## Calculated change in volume per atom and distance to the site's neighbours of gold-doped crystals

The change in volume per atom and distance to the site's neighbours in this table belong to 13 gold-doped crystals and result from calculations with r2SCAN+rVV10 in the unnamed plane-wave code.

```
crystal,crystal structure,defect,change in volume (%),mean distance to neighbours (Å)
GeO2,P4_2/mnm,"Au-doped, cell of 24 atoms",4.694,2.0181
BiFeO3,R3c,"Au-doped, cell of 40 atoms",1.953,2.1630
GaSe,P-6m2,"Au-doped, cell of 32 atoms",-0.557,2.4923
HfS2,CdI2 type,"Au-doped, cell of 27 atoms",-0.281,2.5333
GeSb2Te3S,R3m,"Au-doped, cell of 28 atoms",-0.141,2.6258
CoRh,R-3m,"Au-doped, cell of 32 atoms",0.956,2.6568
Zn2CdTe3,P3m1,"Au-doped, cell of 24 atoms",0.138,2.7080
VPt3,I4/mmm,"Au-doped, cell of 32 atoms",0.469,2.7715
Ga3Pt2,P-3m1,"Au-doped, cell of 30 atoms",0.922,2.7820
InPd3,I4/mmm,"Au-doped, cell of 32 atoms",0.536,2.8410
In7Pd3,Im-3m,"Au-doped, cell of 40 atoms",0.617,2.8548
PtSn2,fluorite,"Au-doped, cell of 24 atoms",1.358,2.8569
Ti,hcp,"Au-doped, cell of 36 atoms",-0.319,2.8927
```

The change in volume per atom ranges from -0.557 % for Au-doped GaSe up to 4.694 % for Au-doped GeO2. In this table the change in volume per atom does not follow the distance to the site's neighbours in any clear way.